Defect formation energy, density of states near the Fermi level and maximum shift of a host atom calculated for point defects in crystals that contain titanium

The table below gives defect formation energy, density of states near the Fermi level and maximum shift of a host atom for 8 point defects in crystals that contain titanium. All values were obtained from r2SCAN calculations carried out in the unnamed plane-wave code.

```
crystal      crystal structure                                             defect  defect formation energy (eV)  DOS within 0.4 eV of the Fermi level (states/eV per atom)  max. shift of a host atom (Å)
Ba3TiTa2O9               P-3m1                       Ta vacancy, cell of 44 atoms                          1.25                                                        0.1                          0.280
TiNbAl12W2              I4/mmm                 Nb-on-W antisite, cell of 32 atoms                         -1.35                                                        0.2                          0.015
TiNbB4                  P6/mmm                Nb-on-Ti antisite, cell of 54 atoms                          1.18                                                        0.3                          0.025
Ti2NbAl9                  C2/m                Nb-on-Ti antisite, cell of 36 atoms                         -0.16                                                        0.3                          0.018
TiReSi                   P-62m                       Ti vacancy, cell of 26 atoms                          4.80                                                        0.5                          0.150
HfTi7Si8                    Pm         Si vacancy (site 7 of 8), cell of 31 atoms                          2.74                                                        0.5                          0.148
TiAl2                     Cmmm         Al vacancy (site 3 of 3), cell of 35 atoms                          1.92                                                        0.5                          0.052
Ti4Ni3IrSi4                 Pm  Ir-on-Ni antisite (site 3 of 3), cell of 24 atoms                         -0.41                                                        0.6                          0.086
```

The defect formation energy ranges from -1.35 eV for the Nb-on-W antisite in TiNbAl12W2 to 4.80 eV for the Ti vacancy in TiReSi. In general, the defect formation energy is higher where the maximum shift of a host atom is larger, with some exceptions. The Ta vacancy in Ba3TiTa2O9 runs against this trend. Its maximum shift of a host atom is larger than that of the Si vacancy in HfTi7Si8 (0.280 Å against 0.148 Å), yet its defect formation energy is lower (1.25 eV against 2.74 eV). A mean defect formation energy of -0.11 eV is found for the 3 crystals that contain niobium, compared with 2.06 eV for the rest. The energies of the defects, which are neutral, are calculated for exchange of atoms with the pure elements.